Crystals of three elements: density of states near the Fermi level and maximum atomic spin moment

For 9 crystals of three elements, the density of states near the Fermi level and maximum atomic spin moment listed here come from calculations with LDA, carried out in VASP.

```
crystal                    DOS within 0.2 eV of the Fermi level (states/eV per atom)  max. spin moment of an atom (μB)
ZnCuF4 (Cmmm)                                                                  0.434                               0.7
BaMnO3 (cubic perovskite)                                                      0.406                               2.5
FeCoB2 (Amm2)                                                                  0.676                               0.0
Co3Pd3Sn2 (R3m)                                                                1.062                               1.6
CoNiC2 (P4/mmm)                                                                0.782                               0.6
AlInCo4 (P-6m2)                                                                1.710                               1.1
MnRhP4 (P2/m)                                                                  0.327                               0.1
LaNdH6 (R-3m)                                                                  0.768                               2.9
Co2AuSn (P4/mmm)                                                               0.914                               0.6
```

Comparing the density of states near the Fermi level with the maximum atomic spin moment reveals no obvious pattern among these crystals.